This exercise uses 8 point defects in crystals that contain antimony. Their distance to the site's neighbours, change in volume per atom and substitution energy come from calculations with PET-OMat-S+D3(BJ) in UPET.

| crystal | crystal structure | defect | mean distance to neighbours (Å) | change in volume (%) | substitution energy (eV) |
|---|---|---|---|---|---|
| Al2Ga2SbAs3 | C2 | Si-doped, cell of 32 atoms | 2.3942 | -0.1 | 1.29 |
| Ga6SbAs5 | R3 | Si-doped, cell of 24 atoms | 2.4273 | -0.2 | 1.13 |
| BiSb3Te3Se3 | R3m | As-doped, cell of 30 atoms | 2.7938 | -1.2 | 0.70 |
| Zn2Sn2SbAs3 | C2 | Hg-doped, cell of 32 atoms | 2.6627 | 1.5 | 0.69 |
| SbAs3Te6 | P2_1/m | P-doped, cell of 40 atoms | 2.7874 | -0.3 | 0.38 |
| SbBr3 | R-3 | Sn-doped, cell of 32 atoms | 2.9401 | 0.7 | -0.14 |
| BiSbSe2Br2 | P2_1/m | S-doped, cell of 24 atoms | 2.6278 | -1.0 | -0.18 |
| SbTe | P-3m1 | I-doped, cell of 48 atoms | 3.2761 | 0.4 | -0.20 |

I-doped SbTe has the largest distance to the site's neighbours in the table, 3.2761 Å. The smallest distance to the site's neighbours belongs to Si-doped Al2Ga2SbAs3, with 2.3942 Å. The distance to the site's neighbours and the substitution energy mostly move in opposite ways. A crystal with a larger distance to the site's neighbours usually has a lower substitution energy. Compare As-doped BiSb3Te3Se3 and S-doped BiSbSe2Br2. The distance to the site's neighbours is larger for As-doped BiSb3Te3Se3, 2.7938 Å against 2.6278 Å. Still, the substitution energy of As-doped BiSb3Te3Se3 is higher, 0.70 eV against -0.18 eV. Take the 3 crystals that contain tellurium. Their distance to the site's neighbours is 2.9524 Å on average. The remaining crystals average 2.6104 Å. Compare Hg-doped Zn2Sn2SbAs3 with S-doped BiSbSe2Br2. The distance to the site's neighbours is almost equal, 2.6627 Å and 2.6278 Å. But the substitution energy is 0.69 eV for Hg-doped Zn2Sn2SbAs3 and -0.18 eV for S-doped BiSbSe2Br2.